# Crystals of space group C2: maximum atomic spin moment and degree of spin polarisation near the Fermi level

For 6 crystals of space group C2, the maximum atomic spin moment and degree of spin polarisation near the Fermi level were calculated with LDA using GPAW 26.7.0, and the results are given below. The calculations used crystal structures that had been relaxed beforehand with rev-vdW-DF2. The mean atomic mass in the table is not a calculated result but follows directly from the formula.

```
crystal     max. spin moment of an atom (μB)  degree of spin polarisation (%)  mean atomic mass (u)
MnFeP2S6                                 3.7                            16.08                 36.51
MnNiSb2S6                                2.1                             6.86                 54.95
LiVP2Se6                                 1.7                            99.99                 59.37
VCuP2Se6                                 1.8                            96.27                 65.03
VAgP2Se6                                 1.8                            99.96                 69.46
CrNiAs2Se6                               2.2                            13.56                 73.44
```

The largest maximum atomic spin moment belongs to MnFeP2S6, at 3.7 μB, while LiVP2Se6 has the smallest, at 1.7 μB. Crystals with a higher degree of spin polarisation near the Fermi level mostly have a smaller maximum atomic spin moment. MnFeP2S6 goes against this tendency: its degree of spin polarisation near the Fermi level is higher than that of MnNiSb2S6 (16.08 % against 6.86 %), yet its maximum atomic spin moment is larger (3.7 μB against 2.1 μB). For the 3 crystals that contain vanadium, the mean maximum atomic spin moment comes to 1.8 μB. The remaining crystals have a mean of 2.7 μB.